Net spin moment per atom and mean nearest-neighbour distance of films that contain oxygen

Below are the net spin moment per atom and mean nearest-neighbour distance of 8 films that contain oxygen. The calculations used PBEsol as implemented in VASP.

| crystal | crystal structure | film | net moment per atom (μB) | mean nearest-neighbour distance (Å) |
|---|---|---|---|---|
| Mg2ZnCuO4(001) | – | 12 Å, Cu at the surface | 0.08 | 2.0541 |
| Mg2Zn3CuO6(10-10) | – | 10 Å, Cu at the surface | 0.07 | 1.9768 |
| Cu3SeO2(101) | – | 8 Å, Se at the surface | 0.04 | 1.9666 |
| Cr5S4O6(001) | – | 7 Å, S at the surface | 0.67 | 1.8757 |
| Ti2Ru3O10(001) | – | 8 Å, Ti at the surface | 0.16 | 1.8550 |
| TiCoO3(0001) | R-3 | 4.6 Å | 0.60 | 1.8445 |
| MnAsO3(11-20) | R3m | 5.5 Å | 0.80 | 1.8267 |
| MnO2(001) | Pnma | 4.6 Å | 1.00 | 1.8146 |

Mg2ZnCuO4(001) has the largest mean nearest-neighbour distance in the table, 2.0541 Å, and MnO2(001) has the smallest mean nearest-neighbour distance, 1.8146 Å. Compared pair by pair, the crystal whose net spin moment per atom is larger usually has the smaller mean nearest-neighbour distance. The tendency does not hold for Mg2ZnCuO4(001) and Cu3SeO2(101). Although Mg2ZnCuO4(001) has a larger net spin moment per atom (0.08 μB against 0.04 μB), its mean nearest-neighbour distance of 2.0541 Å is larger than the 1.9666 Å of Cu3SeO2(101).